The densities of states near the Fermi level shown below were not measured but calculated, with PBE in FLEUR, for 11 crystals of space group Cm. The geometry of each crystal was taken from a previous relaxation, which used r2SCAN as its method. One column needs no calculation at all: the mean atomic mass comes straight from the formula of each crystal.

| crystal | DOS within 0.2 eV of the Fermi level (states/eV per atom) | mean atomic mass (u) |
|---|---|---|
| Ta5WN3 | 0.456 | 125.62 |
| Ta5NbN3 | 0.363 | 115.52 |
| Ta5VN3 | 0.410 | 110.86 |
| TiTa5N3 | 0.312 | 110.52 |
| TaW2N3 | 0.436 | 98.44 |
| MgGe2SnSb4 | 0.372 | 96.91 |
| TaNbW2Si5 | 0.388 | 86.88 |
| NbW2Si5Ge | 0.262 | 74.85 |
| TaNb2N3 | 0.082 | 68.13 |
| TaNb4N5 | 0.095 | 62.26 |
| SiC | 0.159 | 20.05 |

The mean atomic mass and the density of states near the Fermi level generally go up together here: where the mean atomic mass is higher, the density of states near the Fermi level is usually higher too. We should not expect the rule to hold for every pair. For Ta5NbN3 and TaW2N3, the mean atomic mass values are 115.52 u and 98.44 u, so Ta5NbN3 has the higher one, but the density of states near the Fermi level values are 0.363 states/eV per atom and 0.436 states/eV per atom, and the density of states near the Fermi level of Ta5NbN3 is lower. If we sort the table by density of states near the Fermi level, Ta5WN3 comes out on top with 0.456 states/eV per atom, and TaNb2N3 sits at the bottom with 0.082 states/eV per atom. The mean density of states near the Fermi level is 0.386 states/eV per atom for the 4 crystals that contain tungsten and 0.256 states/eV per atom for the crystals that remain.

We should add that calculations alone do not show whether all of these crystals can be made. Several of them are so far purely theoretical.